For 19 crystals that contain hafnium, I computed the density and volume per atom with UPET at the PET-OMAD-S level, and the results are collected in the following table. I obtained the mean atomic mass from the formula, not from the calculations.

| crystal | mean atomic mass (u) | density (g/cm³) | volume per atom (Å³) |
|---|---|---|---|
| HfNb7N8 (Cmmm) | 58.81 | 9.20 | 10.6 |
| HfSnO4 (P4/nbm) | 60.20 | 9.04 | 11.1 |
| HfGaRh (P-62m) | 117.04 | 11.94 | 16.3 |
| MgHfOs2C4 (P4mm) | 78.91 | 11.10 | 11.8 |
| Hf4ZnSi (I422) | 134.57 | 12.05 | 18.5 |
| HfTa3Si4 (Pm) | 104.21 | 11.22 | 15.4 |
| Hf2NbMoSi4 (Pmmm) | 82.27 | 8.59 | 15.9 |
| Hf2WMoN4 (C2/m) | 86.60 | 13.41 | 10.7 |
| Hf3W3C5N (P31m) | 96.75 | 14.25 | 11.3 |
| ZrHfGe2O8 (P422) | 45.25 | 7.39 | 10.2 |
| HfSiO4 (I4_1md) | 45.10 | 7.40 | 10.1 |
| HfWC2 (Imma) | 96.59 | 14.45 | 11.1 |
| ZrHfTi2O8 (I-4) | 41.12 | 6.50 | 10.5 |
| HfTiGe2O6 (Fm-3m) | 46.76 | 6.32 | 12.3 |
| HfTiO4 (P-4m2) | 48.39 | 7.82 | 10.3 |
| Zr2HfTiO8 (I-4) | 44.73 | 6.86 | 10.8 |
| HfSi2 (Cmcm) | 78.22 | 8.16 | 15.9 |
| Hf3C2N (C2/m) | 95.58 | 13.27 | 12.0 |
| Hf3Si2 (P6_3/mmc) | 118.33 | 9.45 | 20.8 |

Crystals with a higher mean atomic mass mostly have a larger volume per atom as well. Hf2WMoN4 does not fit this tendency: its mean atomic mass is higher than that of HfTiGe2O6 (86.60 u against 46.76 u), yet its volume per atom is smaller (10.7 Å³ against 12.3 Å³). Hf3W3C5N and HfSi2 also depart from the tendency. Although the mean atomic mass of Hf3W3C5N is higher, at 96.75 u compared with 78.22 u for HfSi2, its volume per atom (11.3 Å³) is smaller than that of HfSi2 (15.9 Å³). With a mean atomic mass of 117.04 u, HfGaRh is close to Hf3Si2 at 118.33 u. Their volumes per atom, 16.3 Å³ and 20.8 Å³, are clearly different. At 20.8 Å³, the volume per atom of Hf3Si2 is the largest in the set. The smallest volume per atom belongs to HfSiO4, with 10.1 Å³. Of the crystals in the table, 6 contain silicon. Their mean volume per atom is 16.1 Å³, compared with 11.5 Å³ for the remaining ones.